**Substitution energy, density of states near the Fermi level and change in volume per atom of point defects in crystals that contain aluminium**

Here you will find 10 point defects in crystals that contain aluminium, each with its substitution energy, density of states near the Fermi level and change in volume per atom. None of these values are measured. They come from r2SCAN calculations run in VASP 6.6.1.

| crystal | crystal structure | defect | substitution energy (eV) | DOS within 0.4 eV of the Fermi level (states/eV per atom) | change in volume (%) |
|---|---|---|---|---|---|
| Nb3Al | Pm-3n | Si-doped, cell of 32 atoms | -0.8 | 1.144 | -0.6 |
| Ta2Al5Ag | P4/mmm | Pb-doped, cell of 32 atoms | -0.4 | 0.369 | 1.1 |
| Al5Cu | P-3m1 | Mn-doped, cell of 24 atoms | -0.2 | 0.384 | 0.4 |
| Ti2NbAl9 | C2/m | Ga-doped, cell of 24 atoms | 0.0 | 0.332 | 0.0 |
| Ti2AlN | P6_3/mmc | In-doped, cell of 32 atoms | 0.4 | 0.432 | 1.2 |
| AlRh3 | P6_3/mmc | Ga-doped, cell of 24 atoms | 0.7 | 0.838 | 0.1 |
| SrAl2Si2 | P-3m1 | Sn-doped, cell of 30 atoms | 0.9 | 0.126 | 1.3 |
| TiAl6W | C2/m | Cd-doped, cell of 24 atoms | 1.2 | 0.260 | 1.8 |
| Al5Mo | P6_322 | Cd-doped, cell of 36 atoms | 1.5 | 0.222 | 1.3 |
| Al5Co2 | P6_3/mmc | Sn-doped, cell of 28 atoms | 2.2 | 0.276 | 2.6 |

The change in volume per atom ranges from -0.6 % for Si-doped Nb3Al to 2.6 % for Sn-doped Al5Co2. As a rule, the change in volume per atom is larger where the substitution energy is higher. This is a tendency, not a strict law. Compare Ga-doped Ti2NbAl9 with Pb-doped Ta2Al5Ag. Although Ga-doped Ti2NbAl9 has the higher substitution energy (0.0 eV, against -0.4 eV), its change in volume per atom of 0.0 % is smaller than the 1.1 % of Pb-doped Ta2Al5Ag. Defect energies in this set are for neutral defects, with atoms exchanged with the pure elements.